### The defect formation energy and density of states near the Fermi level of niobium vacancies

The defect formation energy and density of states near the Fermi level of 14 niobium vacancies are shown below. They were computed with Quantum ESPRESSO 7.5 at the PBE level.

```
crystal	crystal structure	defect	defect formation energy (eV)	DOS within 0.4 eV of the Fermi level (states/eV per atom)
TiNbSi4	Amm2	Nb vacancy, cell of 29 atoms	1.710	0.32
HfTaNbC3	I4mm	Nb vacancy, cell of 29 atoms	4.871	0.25
BaSrNb2O6	Fm-3m	Nb vacancy, cell of 29 atoms	2.497	0.08
Nb3Rh	Pm-3n	Nb vacancy, cell of 31 atoms	2.541	0.96
TaNbN2	P31m	Nb vacancy (6-fold site), cell of 35 atoms	3.836	0.21
Nb2C	CdI2 type	Nb vacancy, cell of 26 atoms	3.748	0.56
Nb4AsP3	Cm	Nb vacancy (site 2 of 4), cell of 23 atoms	4.234	0.52
TiNbRu2	Heusler	Nb vacancy, cell of 31 atoms	1.058	0.55
Nb5Si3	P6_3/mcm	Nb vacancy (8-fold site), cell of 31 atoms	1.299	0.75
NbAlRu2	Heusler	Nb vacancy, cell of 31 atoms	4.494	0.45
TiNb3N4	P-6m2	Nb vacancy (site 2 of 2), cell of 31 atoms	3.424	0.38
HfTi2NbN4	P3m1	Nb vacancy, cell of 31 atoms	3.179	0.37
TiNbCN	R3m	Nb vacancy, cell of 27 atoms	3.283	0.30
NbN	WC type	Nb vacancy, cell of 35 atoms	3.376	0.21
```

These crystals show no clear trend in the density of states near the Fermi level with the defect formation energy. The Nb vacancy in HfTaNbC3 has the highest defect formation energy in the table (4.871 eV). The lowest belongs to the Nb vacancy in TiNbRu2 (1.058 eV). The 3 crystals that contain carbon have a mean defect formation energy of 3.967 eV. The others have a mean of 2.877 eV. Each defect is neutral. Its energy is given for atoms exchanged with the pure elements.